Computed values of distance to the site's neighbours and change in volume per atom for fluorine-doped crystals that contain oxygen

Calculations with PBE in GPAW yield the distance to the site's neighbours and change in volume per atom of 13 fluorine-doped crystals that contain oxygen, which the table collects.

```
crystal   crystal structure                                                              defect  mean distance to neighbours (Å)  change in volume (%)
SiGeO4                 Cmmm                                           F-doped, cell of 24 atoms                           2.0801                 4.375
Ta2O5                  Cmmm                                           F-doped, cell of 28 atoms                           2.0442                 0.347
GeO2               P4_2/mnm                                           F-doped, cell of 24 atoms                           2.1040                 3.628
CuBiTeO              P4/nmm                                           F-doped, cell of 32 atoms                           2.5257                 0.510
SiO2                     C2                                           F-doped, cell of 24 atoms                           1.8412                 3.876
K2NbBiO6              Fm-3m                                           F-doped, cell of 30 atoms                           2.2063                 2.914
Mg3ZnO4              P4/mmm  F-doped, +1.6% biaxial strain in the (001) plane, cell of 32 atoms                           2.2643                 1.873
ZrO2                   Ccce  F-doped, −3.6% biaxial strain in the (110) plane, cell of 24 atoms                           2.4197                 0.849
BaTiO3                 P4mm  F-doped, −2.4% biaxial strain in the (001) plane, cell of 30 atoms                           2.3426                -5.026
Y2SiGeO7                 Cm                                           F-doped, cell of 33 atoms                           1.7100                 0.139
SiGeN2O                  Cm                                           F-doped, cell of 30 atoms                           1.9925                 1.595
Cu2O                  Pn-3m                                           F-doped, cell of 24 atoms                           2.0455                 3.027
CdO               rock salt                                           F-doped, cell of 32 atoms                           2.4772                 1.298
```

The change in volume per atom ranges from -5.026 % for F-doped BaTiO3 to 4.375 % for F-doped SiGeO4. The change in volume per atom does not follow the distance to the site's neighbours in any recognisable way within this table.